The table below lists lattice parameter c and effective electron mass for 8 crystals of space group Cmm2 that contain oxygen, calculated with PBEsol in GPAW 26.7.0.

| crystal | c (Å) | electron mass (mₑ) |
|---|---|---|
| Ti2GeSnO8 | 6.0372 | 1.388 |
| Hf2GeSnO8 | 6.2918 | 0.415 |
| HfGe2SnO8 | 6.1341 | 0.272 |
| HfSiSn2O8 | 6.1754 | 0.314 |
| V2MoO8 | 4.0628 | 0.932 |
| Si2GeSnO8 | 5.7752 | 0.304 |
| SiGeSn2O8 | 6.0223 | 0.231 |
| NaSn2BiO6 | 4.0797 | 0.315 |

The largest effective electron mass in the table is that of Ti2GeSnO8, at 1.388 mₑ, and the smallest is that of SiGeSn2O8, at 0.231 mₑ. No clear connection between the effective electron mass and the lattice parameter c is apparent in these data. Of the crystals listed, 3 contain silicon. Their mean effective electron mass is 0.283 mₑ, while that of the others is 0.664 mₑ.